Calculated volume per atom, density and density of states near the Fermi level for crystals of space group Pmmm

Calculated quantities: volume per atom, density and density of states near the Fermi level. Set: 12 crystals of space group Pmmm. Method: PBE. Program: VASP 6.6.1.

```
crystal	volume per atom (Å³)	density (g/cm³)	DOS within 0.2 eV of the Fermi level (states/eV per atom)
Ce4Cu2AuPd	21.57	9.538	2.3
Cd3CS	20.97	6.038	0.1
GdZn3	20.06	7.314	0.8
Mn2HgSn	18.20	9.790	0.8
HfTaMo2Si4	15.54	8.867	0.6
Ti2NbRu4Mo	14.97	9.549	0.9
HfTi2V2Si3	14.96	6.389	0.8
ZnCuSO	14.84	4.952	0.5
Al4CoNi2Rh	12.39	6.487	0.5
ZrTiH2	11.57	5.063	0.6
Cr3AlB4	8.73	5.380	0.5
VMnB4	7.71	5.353	0.4
```

The highest density in the table belongs to Mn2HgSn (9.790 g/cm³), the lowest to ZnCuSO (4.952 g/cm³). On the whole, density follows density of states near the Fermi level. Entries with a higher density of states near the Fermi level mostly show a higher density. ZnCuSO and Cd3CS deviate from this tendency. ZnCuSO has the higher density of states near the Fermi level of the two (0.5 states/eV per atom against 0.1 states/eV per atom), yet its density is lower than that of Cd3CS (4.952 g/cm³ against 6.038 g/cm³). These results do not establish that all listed crystals can be made, and some of them exist only on paper.